Maximum gap near the Fermi level and distance to the site's neighbours of point defects in crystals that contain germanium

Below are 8 point defects in crystals that contain germanium. For each, the maximum gap near the Fermi level and distance to the site's neighbours are given. The values come from PBEsol calculations in Quantum ESPRESSO.

```
crystal    crystal structure                                                            defect  max. gap near the Fermi level (eV)  mean distance to neighbours (Å)
In2Ge2O7                C2/m                                        Sb-doped, cell of 33 atoms                               1.621                             1.93
TiSi2GeO8                 Pm                                        Ga-doped, cell of 48 atoms                               1.523                             1.94
GeSnO4                  Cmmm                                        Al-doped, cell of 24 atoms                               1.375                             1.93
Ge3N4                  I-43d                                        Sb-doped, cell of 28 atoms                               1.024                             2.07
GeO2                P4_2/mnm  N-doped, −2% biaxial strain in the (001) plane, cell of 24 atoms                               0.906                             1.90
Si5Ge3                 P-43m                                                             5% Sb                               0.424                             2.61
GeSb2Te4                   –                                                   12.5% Si, sheet                               0.384                             2.87
Ca3GeO                  Imma                                         P-doped, cell of 30 atoms                               0.206                             3.31
```

Of all entries, P-doped Ca3GeO has the largest distance to the site's neighbours: 3.31 Å. At the other end is N-doped GeO2, with 1.90 Å. There is a negative tendency. Where the distance to the site's neighbours is larger, the maximum gap near the Fermi level is mostly smaller.

Not every pair fits. For Ga-doped TiSi2GeO8 the distance to the site's neighbours is 1.94 Å and the maximum gap near the Fermi level is 1.523 eV. For N-doped GeO2 they are 1.90 Å and 0.906 eV. The maximum gap near the Fermi level of Ga-doped TiSi2GeO8 is larger, although its distance to the site's neighbours is larger. Sb-doped In2Ge2O7 and N-doped GeO2 have nearly the same distance to the site's neighbours: 1.93 Å and 1.90 Å. Their maximum gap near the Fermi level differs clearly: 1.621 eV and 0.906 eV.